## Crystals of space group P4/mmm that contain lanthanum: calculated volume per atom, formation energy and density

Below we give the volume per atom, formation energy and density for 17 crystals of space group P4/mmm that contain lanthanum, as calculated with PET-OMAD-S in UPET 0.3.1. Unlike the other columns, the mean atomic mass is not a calculated result. It follows from the formula alone.

```
crystal     volume per atom (Å³)  formation energy (eV/atom)  density (g/cm³)  mean atomic mass (u)
Li3La                      26.87                       0.308              2.5                 39.93
LaMg4Si3                   20.97                      −0.312              3.2                 40.05
LaSc2S4I                   29.95                      −1.727              3.4                 60.50
KLaSn2S6                   24.66                      −0.772              4.1                 60.78
NaLiLa2Se4                 26.78                      −1.607              4.8                 77.95
KLaSn2Se6                  29.06                      −0.713              5.1                 88.93
La6MgAl                    30.48                      −0.191              6.0                110.59
La6MgSi                    29.48                      −0.284              6.2                110.73
La6MgZn                    30.09                      −0.163              6.4                115.39
La6MgGa                    30.12                      −0.246              6.4                115.94
La6MgIn                    31.22                      −0.248              6.5                121.57
LiLaAg2                    22.92                      −0.119              6.5                 90.40
CaLaSn6                    26.16                      −0.520              7.1                111.41
LaAgPb5                    28.97                      −0.145             10.5                183.25
LaPd2Pb                    21.73                      −0.583             10.7                139.74
LaPdPb2                    25.23                      −0.449             10.9                164.93
LaZnPt2                    18.65                      −0.731             13.2                148.61
```

A higher density mostly goes with a higher mean atomic mass in this set. The trend does not hold for LiLaAg2 and La6MgSi. Although the density of LiLaAg2 is higher (6.5 g/cm³ against 6.2 g/cm³), its mean atomic mass is lower (90.40 u against 110.73 u). The lower density of La6MgSi compared with LiLaAg2, despite its heavier atoms, follows from the room those atoms take up: the volume per atom is 29.48 Å³ for La6MgSi and 22.92 Å³ for LiLaAg2. Density is mean atomic mass over volume per atom. With 13.2 g/cm³, LaZnPt2 reaches the highest density of the set. Li3La marks the other end with 2.5 g/cm³.